### Results for band gaps of crystals of two elements

This table contains 13 crystals of two elements. Their band gaps were computed in Quantum ESPRESSO with PBE+D2. All calculations were performed on structures previously relaxed with PBE+D3(BJ). The mean atomic mass in the table is not a result of the calculations but follows from the formula.

```
crystal           band gap (eV)  mean atomic mass (u)
ZrS2 (P4_2/nmc)            0.79                    52
VSe2 (CdI2 type)           0.00                    70
SiC (P6_3mc)               2.03                    20
Sb2Te3 (C2/m)              0.00                   125
Nb2O5 (C2/c)               2.64                    38
SnS2 (CdI2 type)           1.20                    61
MoTe2 (P2_1/m)             0.00                   117
ZrS2 (I4_1/amd)            0.19                    52
CdCl2 (R-3m)               3.42                    61
Sb2Se3 (Pnma)              0.77                    96
ZrTe2 (Pa-3)               0.00                   115
MoN (P6_3mc)               0.00                    55
Nb2O5 (C2/m)               2.27                    38
```

A tendency is seen for the mean atomic mass to fall as the band gap rises: a larger band gap mostly goes with a lower mean atomic mass. One exception is given by Sb2Se3, whose band gap (0.77 eV) is larger than that of MoN (0.00 eV) while its mean atomic mass (96 u) is higher than that of MoN (55 u). SnS2 and ZrS2 (I4_1/amd) also depart from the tendency. Although a larger band gap is obtained for SnS2 (1.20 eV, compared with 0.19 eV for ZrS2 (I4_1/amd)), its mean atomic mass of 61 u is higher than the 52 u found for ZrS2 (I4_1/amd). Among the crystals, 3 contain tellurium. Their mean band gap is 0.00 eV, against 1.33 eV for the remainder.

It is known that band gaps from PBE+D2 are usually smaller than those measured.